For 9 crystals of space group C2/m that contain oxygen, the band gap on the k-point mesh and net spin moment per atom were calculated with r2SCAN using VASP, and the results are collected in the following table. All calculations start from structures relaxed earlier with PBE+U. A gap below 0.1 eV counts as zero. No calculation is needed for the mean atomic mass, which is given by the formula.

```
crystal	gap on the k-point mesh (eV)	net moment per atom (μB)	mean atomic mass (u)
Cr2Ni2O7	0.00	0.55	30
Ca2FeP2O8	1.68	0.00	25
SrV4O8	0.00	0.14	32
V3GaAg2O8	0.13	0.29	40
NiWBiO6	0.00	0.24	61
RbLiFeO2	1.79	0.00	36
Na2Ti7V2O19	0.47	0.07	26
KMnMo2O8	0.97	0.00	34
V2FeNiO8	0.00	0.50	29
```

On the whole, a larger net spin moment per atom goes with a smaller band gap on the k-point mesh in this table. V3GaAg2O8 and SrV4O8 run against this tendency: the net spin moment per atom of V3GaAg2O8 is larger (0.29 μB against 0.14 μB), yet its band gap on the k-point mesh is larger (0.13 eV against 0.00 eV). A mean net spin moment per atom of 0.43 μB is found for the 3 crystals that contain nickel, compared with 0.08 μB for the others.